## Calculated minimum optical phonon frequency, shear modulus and density for crystals of space group Imma

This table holds calculated values of the minimum optical phonon frequency, shear modulus and density for 13 crystals of space group Imma. The calculations were done in UPET at the PET-OMat-S level.

```
crystal    min. optical phonon at Γ (cm⁻¹)  shear modulus (GPa)  density (g/cm³)
Co2PtO4                                132                 45.9            7.780
TiTaMo                                 131                 67.1           10.581
GdFePt                                  86                 54.7           12.678
ScVW                                    72                 28.5            8.724
PtSnSe4                                 54                 24.2            6.588
TaCo2O4                                -34                 55.6            7.410
TiFePd                                 -37                 62.3            7.845
TaCoCu                                 -44                 81.3           12.735
TiCoCu                                 -78                 61.2            7.330
ZnSnH6                                 -78                 18.3            2.654
SrTiMnSe4                              -82                 18.6            4.548
PdReS4                                -114                 21.3            5.843
ZnGeH6                                -331                 17.8            2.332
```

Crystals with a higher density mostly have a higher shear modulus as well, although this is a tendency rather than a strict rule. An exception appears with ScVW and TiCoCu. The shear modulus of ScVW is lower (28.5 GPa, against 61.2 GPa for TiCoCu), even though ScVW has the higher density (8.724 g/cm³, against 7.330 g/cm³). Imaginary phonon frequencies are written in the table as negative numbers. If any appear, the structure cannot be stable in this particular form.